I calculated the maximum atomic spin moments of 10 crystals of space group I4cm that contain oxygen with r2SCAN. The program used was VASP 6.6.1. The results are collected in the table. The structures used here come from an earlier relaxation with PBE+U. Unlike the other values, the mean atomic mass is not a result of the calculations. It is taken from the formula.

```
crystal     max. spin moment of an atom (μB)  mean atomic mass (u)
FeCo2As2O9                               3.4                 33.40
SrAl2Fe2O6                               3.7                 31.75
Co3P2O9                                  2.8                 27.34
MnZn2As2O9                               2.6                 34.25
CaCo2B2O6                                2.6                 25.05
MnZn2P2O9                                2.6                 27.97
VZn2As2O9                                1.1                 33.97
MnHg2As2O9                               2.5                 53.57
Mn2FeAs2O9                               4.4                 32.83
Mg2VAs2O9                                1.1                 28.10
```

FeCo2As2O9 and VZn2As2O9 have nearly the same mean atomic mass, 33.40 u and 33.97 u. Their maximum atomic spin moment, however, is clearly different: 3.4 μB against 1.1 μB. There is no obvious pattern linking the mean atomic mass to the maximum atomic spin moment in these data. I split the table into two groups. The 3 crystals that contain iron have a mean maximum atomic spin moment of 3.8 μB. For the rest, the mean is 2.2 μB.